## Minimum direct gap and effective hole mass of crystals that contain tin

For 10 crystals that contain tin, the minimum direct gap and effective hole mass shown below come from calculations with LDA, run in GPAW. The structures themselves come from an earlier relaxation with r2SCAN+D3(BJ).

| crystal | structure | minimum direct gap (eV) | hole mass (mₑ) |
|---|---|---|---|
| SrSnBr4 | P4/nmm | 2.7 | 0.958 |
| ZnSn3O4 | Pmm2 | 1.7 | 0.592 |
| PtSn2Se5S | Cm | 1.0 | 0.332 |
| FeSn2C6N6 | P-3 | 3.5 | 3.234 |
| Pt2SnSe3S3 | P3m1 | 0.8 | 1.076 |
| HfSn2S6 | C2/m | 0.8 | 0.595 |
| PtSnSe2S2 | P2/m | 1.0 | 0.433 |
| PtSnS4 | C2/m | 1.2 | 0.506 |
| Pt2SnSe4S2 | C2 | 0.7 | 0.632 |
| Sn5Se7S3 | P3m1 | 0.8 | 0.544 |

FeSn2C6N6 tops the list for effective hole mass with 3.234 mₑ, while PtSn2Se5S comes last with 0.332 mₑ. In this table, minimum direct gap and effective hole mass show no clear relation to each other.

Some of these crystals exist only on paper, and calculations of this kind cannot show which of them can be made.